### Calculation of mean nearest-neighbour distance, density and band gap for crystals that contain iodine

Below, 12 crystals that contain iodine are listed together with their mean nearest-neighbour distance, density and band gap, which were obtained from rev-vdW-DF2 calculations in VASP 6.6.1.

| crystal | structure | mean nearest-neighbour distance (Å) | density (g/cm³) | band gap (eV) |
|---|---|---|---|---|
| Tl2GeI3Cl3 | R3m | 2.74 | 5.5 | 0.000 |
| Li2AlGaI8 | I-42m | 2.70 | 4.5 | 0.000 |
| InCuI4 | C2/m | 2.88 | 5.7 | 0.000 |
| Cd2Si2As3I3 | Cm | 2.68 | 5.5 | 0.000 |
| AlInPI | P4mm | 2.80 | 4.6 | 0.000 |
| Sn2AsI | Pmc2_1 | 2.82 | 5.8 | 0.000 |
| CoPI | Pca2_1 | 2.28 | 5.6 | 0.000 |
| Ca2SnPI3 | P4/mmm | 3.07 | 4.3 | 0.000 |
| SeI | Aea2 | 2.50 | 5.2 | 0.717 |
| HgI2 | P4_2/nmc | 2.85 | 6.2 | 0.945 |
| IClF6 | Cm | 1.87 | 3.6 | 1.291 |
| Ge3SnI8 | P3m1 | 3.07 | 5.1 | 1.585 |

The values show no evident connection between the density and the mean nearest-neighbour distance. The density is nearly the same for InCuI4 (5.7 g/cm³) and CoPI (5.6 g/cm³), but the mean nearest-neighbour distance differs clearly: 2.88 Å against 2.28 Å.